This table contains 15 gallium-doped crystals. For each, the distance to the site's neighbours and substitution energy were calculated with PBE in the unnamed code.

| crystal | crystal structure | defect | mean distance to neighbours (Å) | substitution energy (eV) |
|---|---|---|---|---|
| Al2PN | R3m | Ga-doped, cell of 52 atoms | 2.011 | 0.8 |
| La2FeCoSi2 | P-4m2 | Ga-doped, cell of 24 atoms | 2.447 | 1.0 |
| CrAl10W | P312 | Ga-doped, cell of 36 atoms | 2.805 | 0.4 |
| PtSb2 | Pa-3 | Ga-doped, cell of 48 atoms | 2.695 | 0.5 |
| AlInP2 | P-4m2 | Ga-doped, cell of 32 atoms | 2.413 | 0.5 |
| In2Ni3S2 | R-3m | Ga-doped, cell of 28 atoms | 2.644 | 0.2 |
| SnPb2TeSe2 | Immm | Ga-doped, cell of 30 atoms | 3.100 | 0.3 |
| AlPt | P2_13 | Ga-doped, cell of 32 atoms | 2.652 | 0.8 |
| Sc3InB | Pm-3m | Ga-doped, cell of 35 atoms | 2.563 | 1.3 |
| SiGe6 | C2/m | Ga-doped, cell of 28 atoms | 2.460 | 0.2 |
| HgS | wurtzite | Ga-doped, cell of 36 atoms | 2.355 | −0.9 |
| GeSn | R-3m | Ga-doped, cell of 28 atoms | 2.596 | −0.2 |
| CuPdSi2Ge2 | R3m | Ga-doped, cell of 24 atoms | 2.785 | −0.6 |
| SrHg | CsCl type | Ga-doped, cell of 32 atoms | 3.438 | 0.3 |
| La3Sn4 | Cmcm | Ga-doped, cell of 28 atoms | 3.275 | 0.5 |

The table shows no clear relation between the distance to the site's neighbours and the substitution energy. A similar distance to the site's neighbours does not imply a similar substitution energy: Ga-doped Sc3InB has 2.563 Å and 1.3 eV, Ga-doped GeSn has 2.596 Å and −0.2 eV.